A survey of lattice parameter b, minimum optical phonon frequency, volume per atom and maximum zone-centre phonon frequency without LO shift in crystals of space group Ibam

The following table gathers calculated values of the lattice parameter b, minimum optical phonon frequency, volume per atom and maximum zone-centre phonon frequency without LO shift for 9 crystals of space group Ibam. All of them come from MACE-MPA-0 calculations carried out in MACE.

```
crystal     b (Å)  min. optical phonon at Γ (cm⁻¹)  volume per atom (Å³)  max. phonon at Γ, no LO shift (cm⁻¹)
Sr2SI2      12.75                            -26.2                  40.2                                 277.9
NaAlHg2As2  11.88                            -32.7                  26.0                                 309.8
Sr2SBr2     11.71                            -29.1                  36.8                                 274.7
ZnSnO3      11.69                            -98.5                  18.3                                 786.4
Sr2SCl2     11.05                            -44.6                  34.6                                 273.6
LiGaSe2     10.66                             67.8                  25.7                                 314.3
Li3FeN2      9.67                            136.9                   9.3                                 530.0
WSiGe        9.29                            113.5                  14.4                                 353.3
Na2ZnO2      9.03                            -65.2                  13.9                                 479.9
```

The maximum zone-centre phonon frequency without LO shift is highest for ZnSnO3 (786.4 cm⁻¹) and lowest for Sr2SCl2 (273.6 cm⁻¹). There is a general tendency for the maximum zone-centre phonon frequency without LO shift to be lower where the volume per atom is larger. The tendency breaks down for Sr2SI2 and Sr2SCl2: Sr2SI2 has the larger volume per atom of the two (40.2 Å³ against 34.6 Å³), yet its maximum zone-centre phonon frequency without LO shift (277.9 cm⁻¹) is higher than that of Sr2SCl2 (273.6 cm⁻¹). The 3 crystals that contain strontium have a mean maximum zone-centre phonon frequency without LO shift of 275.4 cm⁻¹, the others one of 462.3 cm⁻¹. In phonon tables of this kind, a negative frequency should be read as an imaginary one, which tells us that the structure is not stable in this form.